The following table summarises the density, transverse speed of sound and Young's modulus of 10 crystals that contain bromine, each calculated with PET-OMAD-S as implemented in UPET 0.3.1.

```
crystal	density (g/cm³)	transverse speed of sound (km/s)	Young's modulus (GPa)
AgBr (zinc blende)	5.4	0.88	12
Ba3SrBr2N2 (Pm)	5.2	1.97	52
BaSr3Br2N2 (Pm)	4.9	2.29	64
SrCa3Br2N2 (Pm)	3.9	3.01	88
Cs2BrCl (P-3m1)	3.6	1.25	15
Na6CdBr8 (Fm-3m)	3.6	1.70	26
Rb2BrCl (P4/mmm)	3.2	1.56	20
Na4Br3F (Pm-3m)	3.1	2.15	36
CsK3Br4 (Pm-3m)	3.0	1.51	18
K2IBr (P4/mmm)	3.0	1.47	17
```

In most cases, a higher transverse speed of sound goes together with a higher Young's modulus. A comparison of Na4Br3F with Ba3SrBr2N2 runs against this tendency: Na4Br3F has a higher transverse speed of sound (2.15 km/s against 1.97 km/s), and yet its Young's modulus, 36 GPa, is lower than the 52 GPa of Ba3SrBr2N2. If the table is split into the 3 crystals that contain strontium and the others, the mean transverse speed of sound is 2.42 km/s for the first group and 1.50 km/s for the second.